Results for crystals of space group P2: lattice parameter c and mean nearest-neighbour distance

This table contains 14 crystals of space group P2. Their lattice parameter c and mean nearest-neighbour distance were not taken from experiment but calculated with PBEsol in SIESTA.

```
crystal       c (Å)  mean nearest-neighbour distance (Å)
HfSiGeO6       5.61                                1.706
SiGe2PbO8      4.93                                1.849
HfTiV2O8       5.50                                1.919
YTaNbAlO8      5.05                                1.933
Hf2TiVO8       5.67                                1.935
Li6NbAsO8      5.12                                1.943
YScNb2O8       5.17                                1.959
LaTiTaNbO8     5.22                                1.979
Li6BiAsO8      5.16                                1.983
HfTiMo2O8      5.62                                1.985
Hf2TiMoO8      5.74                                1.988
Hf2TiNbO8      5.78                                1.995
Hf2TiTaO8      5.78                                1.996
Al2Ga2SbAs2P   5.78                                2.460
```

- For most crystals in the table, a larger mean nearest-neighbour distance is accompanied by a larger lattice parameter c.
- Against this tendency, the lattice parameter c of Li6NbAsO8 (5.12 Å) is smaller than that of HfSiGeO6 (5.61 Å), even though the mean nearest-neighbour distance of Li6NbAsO8 (1.943 Å) is larger than that of HfSiGeO6 (1.706 Å).
- Averaged over the 7 crystals that contain hafnium, the lattice parameter c is 5.67 Å. For the other crystals the average is 5.20 Å.